The transverse speed of sound and Young's modulus of crystals of space group Pmn2_1, as calculated

Below are the transverse speed of sound and Young's modulus of 14 crystals of space group Pmn2_1, all calculated with SevenNet-l3i5 in SevenNet 0.13.0.

\begin{tabular}{lrr}
\hline
crystal & transverse speed of sound (km/s) & Young's modulus (GPa) \\
\hline
GaAgHg2S4 & 1.635 & 43 \\
Ni2PI & 1.704 & 51 \\
SrCaH4 & 2.987 & 61 \\
InNi2Bi & 1.544 & 68 \\
PdPtGe2 & 1.498 & 70 \\
FeTeS & 2.669 & 134 \\
SrRu2PbO6 & 2.583 & 141 \\
TiWO5 & 3.136 & 143 \\
SrIr2PbO6 & 2.296 & 144 \\
TiMoSi2 & 3.321 & 168 \\
ZrNbO4 & 3.459 & 174 \\
SrSn2PbO6 & 2.999 & 175 \\
BaSrZr2O6 & 3.665 & 193 \\
TiSiO4 & 5.600 & 326 \\
\hline
\end{tabular}

Of all the crystals here, TiSiO4 has the highest transverse speed of sound (5.600 km/s) and PdPtGe2 the lowest (1.498 km/s). Broadly speaking, a crystal with a higher transverse speed of sound also has a higher Young's modulus, but the pattern is not strict.

Ni2PI doesn't follow this. Its transverse speed of sound is higher than that of PdPtGe2 (1.704 km/s against 1.498 km/s), yet its Young's modulus, 51 GPa, is lower than the 70 GPa of PdPtGe2. Averaged over the 3 crystals that contain titanium, the transverse speed of sound comes to 4.019 km/s. For the rest it is 2.458 km/s.